**A table of surface energy and mean nearest-neighbour distance for films that contain yttrium**

The table below lists the surface energy and mean nearest-neighbour distance of 8 films that contain yttrium, all calculated with PET-OMat-S in UPET.

```
crystal	crystal structure	film	surface energy (J/m²)	mean nearest-neighbour distance (Å)
YB6(111)	Pm-3m	11.8 Å	1.43	1.8023
YTaO4(110)	C2/c	14.2 Å	1.01	1.9712
YSc4N5(100)	C2/m	9.3 Å	2.66	2.1110
Y4TaN5(110)	I4	5.3 Å	1.45	2.1775
YSc2AlInN5(010)	Imm2	6.9 Å	0.84	2.1955
LiYS2(11-20)	R-3m	5.8 Å	0.97	2.5748
YP(001)	rock salt	11.2 Å	0.72	2.7911
YBi(110)	rock salt	6.6 Å	0.94	3.1142
```

On the whole, surface energy and mean nearest-neighbour distance pull in opposite directions here: where the surface energy is higher, the mean nearest-neighbour distance is usually smaller. Exceptions exist. For YSc4N5(100), the surface energy is 2.66 J/m² and the mean nearest-neighbour distance 2.1110 Å, for YB6(111) they are 1.43 J/m² and 1.8023 Å, so the surface energy of YSc4N5(100) is higher while its mean nearest-neighbour distance is larger. A further exception is Y4TaN5(110) compared with YTaO4(110). Its surface energy is higher, 1.45 J/m² against 1.01 J/m², but its mean nearest-neighbour distance of 2.1775 Å is larger than the 1.9712 Å of YTaO4(110). The 3 crystals that contain nitrogen have a mean surface energy of 1.65 J/m². The rest average 1.01 J/m². The table spans surface energy values from 0.72 J/m² for YP(001) up to 2.66 J/m² for YSc4N5(100).